## Calculated band gap and effective electron mass: crystals that contain magnesium

This table covers 7 crystals that contain magnesium. For each crystal it gives band gap and effective electron mass, as calculated with RPBE in GPAW.

```
crystal,structure,band gap (eV),electron mass (mₑ)
MgPbTeSe,P3m1,1.0,0.417
MgTiO3,cubic perovskite,1.7,0.317
MgTe,zinc blende,2.4,0.181
Mg3ZnTe4,P-43m,1.9,0.167
Mg3SiGe2N6,P31m,0.3,0.150
MgZnTe2,P-4m2,1.5,0.134
MgZn3Te4,P-43m,1.3,0.105
```

The band gap ranges from 0.3 eV for Mg3SiGe2N6 to 2.4 eV for MgTe. No clear link between the effective electron mass and the band gap appears in these data.

Band gaps from RPBE are typically too small compared with measurement.